Results for crystals with the rock-salt structure: elastic constant C11, elastic constant C12 and Young's modulus

Below are calculated values of elastic constant C11, elastic constant C12 and Young's modulus for 7 crystals with the rock-salt structure. All calculations used LDA in ABINIT 10.8.3.

```
crystal	C11 (GPa)	C12 (GPa)	Young's modulus (GPa)
RbF	82.99	16.2	44
KF	96.74	17.4	55
LiH	101.42	10.2	105
NaF	134.46	24.9	94
BaO	157.54	49.3	108
LiF	159.99	50.8	152
BeO	369.86	221.1	448
```

The elastic constant C11 and the Young's modulus tend to rise together. Where the elastic constant C11 is higher, the Young's modulus is mostly higher. One exception is NaF against LiH: NaF has the higher elastic constant C11 (134.46 GPa against 101.42 GPa), yet its Young's modulus is lower (94 GPa against 105 GPa). The Young's modulus decreases steadily down the group in the series LiF 152 GPa, NaF 94 GPa, KF 55 GPa, RbF 44 GPa.